For 13 crystals that contain arsenic, we calculated the minimum optical phonon frequency, maximum zone-centre phonon frequency without LO shift, density and formation energy with PET-OMat-S+D3(BJ), using UPET, and collect the results here.

```
crystal             min. optical phonon at Γ (cm⁻¹)  max. phonon at Γ, no LO shift (cm⁻¹)  density (g/cm³)  formation energy (eV/atom)
Al3Ga3AsP5 (P3m1)                              45.9                                 467.4             3.48                      -0.453
Al2AsP (Pm)                                    65.5                                 437.2             3.09                      -0.487
Al3SbAs2 (P3m1)                                49.7                                 370.3             3.93                      -0.259
Al2In4SbAs5 (Cm)                               21.2                                 324.5             5.09                      -0.172
NaLaMg4As4 (P2/m)                              81.2                                 306.5             3.98                      -0.829
In7Sb3As3P (P1)                                44.3                                 297.9             5.50                      -0.099
CuAsCl4 (C2/m)                               -107.8                                 276.6             3.44                      -0.721
Ga5InSb3As3 (P3m1)                             28.0                                 254.1             5.43                      -0.137
As2Se3 (C2/m)                                  58.0                                 245.8             5.53                      -0.125
Bi2As2Te3Se3 (Cm)                              24.7                                 229.1             6.98                      -0.100
Cd2AsBr (P3m1)                                 28.4                                 212.4             5.07                      -0.329
Sb3AsTe4Se2 (R3m)                              21.8                                 191.6             6.36                      -0.133
K5Sr2As3 (I4/mmm)                              39.3                                 156.4             2.84                      -0.597
```

Looking across the table, formation energy and density mostly move together, a higher formation energy usually meaning a higher density. Al2AsP runs against this trend: its formation energy is higher than that of NaLaMg4As4 (-0.487 eV/atom against -0.829 eV/atom), yet its density, at 3.09 g/cm³, is lower than the 3.98 g/cm³ of NaLaMg4As4.

The 5 crystals that contain antimony have a mean formation energy of -0.160 eV/atom, the others -0.455 eV/atom. In this set, the formation energy is highest for In7Sb3As3P (-0.099 eV/atom) and lowest for NaLaMg4As4 (-0.829 eV/atom). In the phonon frequencies listed here, a negative value marks an imaginary mode. Such a mode means the structure is not stable as given.